**Table of band gaps for crystals that contain sulfur**

This table collects calculated band gaps for 7 crystals that contain sulfur. The method throughout is N12-SX, and the program is VASP 6.6.1. The crystal structures were relaxed beforehand with r2SCAN+rVV10, a different method from the one used for the values here. The mean atomic mass needs no calculation of this kind, since it is fixed by the formula of each crystal.

```
crystal,structure,mean atomic mass (u),band gap (eV)
GaS,R-3m,50.9,2.6
Sn2Te2SeS,P3m1,100.6,0.0
Ga2Ge2S5,P-3m1,49.4,0.0
InS,R-3m,73.4,1.8
AlS,R-3m,29.5,2.1
BS,R-3m,21.4,3.1
Nb2Te2SeS,P3m1,92.0,0.0
```

The series BS 3.1 eV, AlS 2.1 eV, GaS 2.6 eV, InS 1.8 eV replaces one element by the next member of its group at each step. The band gap does not move the same way throughout. The mean atomic mass and the band gap tend to run in opposite directions here. Where the mean atomic mass is higher, the band gap is mostly smaller. InS and Ga2Ge2S5 show an exception. The mean atomic mass is higher for InS (73.4 u, against 49.4 u for Ga2Ge2S5), yet the band gap of InS is larger: 1.8 eV against 0.0 eV.